What you see in the table are the band gap and ionisation energy of 17 single layers, calculated with rev-vdW-DF2 using VASP 6.6.1. One thing to keep in mind is that the structures were relaxed with PBEsol before these calculations were done.

| crystal | band gap (eV) | ionisation energy (eV) |
|---|---|---|
| NbReMo2S8 | 1.19 | 5.82 |
| ZrHf2S6 | 1.12 | 6.49 |
| ScSb2Se4Br | 0.84 | 5.37 |
| WMoSe4 | 1.55 | 5.43 |
| InSb2Se4Br | 1.21 | 5.76 |
| WMoTe4 | 1.19 | 5.01 |
| ScInSb4Se8Br2 | 1.12 | 5.61 |
| Zr2TiS6 | 0.56 | 6.30 |
| GeSb2Te2Se2 | 0.23 | 5.05 |
| ZnTe | 0.82 | 5.23 |
| CrSBr | 0.46 | 5.90 |
| Bi2Sb2Te5S | 0.64 | 5.21 |
| Sb2As2Te5S | 0.40 | 4.77 |
| CrPS4 | 0.63 | 5.82 |
| NbReWMoS8 | 1.19 | 5.80 |
| Hf2SnS6 | 1.06 | 6.68 |
| ZrTiSnS6 | 0.74 | 6.50 |

- Of all the crystals here, WMoSe4 has the largest band gap, at 1.55 eV, and GeSb2Te2Se2 has the smallest, at 0.23 eV.
- Knowing the ionisation energy of a crystal here doesn't let you guess its band gap. There is no clear pattern between them.
- Averaged over the 4 crystals that contain molybdenum, the band gap is 1.28 eV. Over the remaining crystals it is 0.76 eV.